# Table of lattice thermal conductivity at 300 K and band gap for crystals that contain gallium

The table below lists lattice thermal conductivity at 300 K and band gap for 11 crystals that contain gallium, calculated with r2SCAN in VASP 6.6.1.

```
crystal             lattice thermal conductivity at 300 K (W/(m K))  band gap (eV)
GaN (zinc blende)                                             216.1           2.12
GaAlN2 (Pmc2_1)                                               138.4           3.56
GaAl3N4 (P-43m)                                               127.7           4.00
Ga3InP4 (P-43m)                                                61.5           1.60
ZnGaNO (Pmc2_1)                                                38.4           1.64
Ga2SbAs (R3m)                                                  23.8           0.00
AlGaIn2As4 (P-4m2)                                             20.1           0.72
LiGaO2 (I4_1/amd)                                              10.3           4.15
GaAsS4 (I-4)                                                    5.4           2.14
Sc2GaInN4 (C2/m)                                                5.3           2.13
Ga2InBi2As (I-4m2)                                              4.0           0.00
```

There is no clear link between band gap and lattice thermal conductivity at 300 K in this set.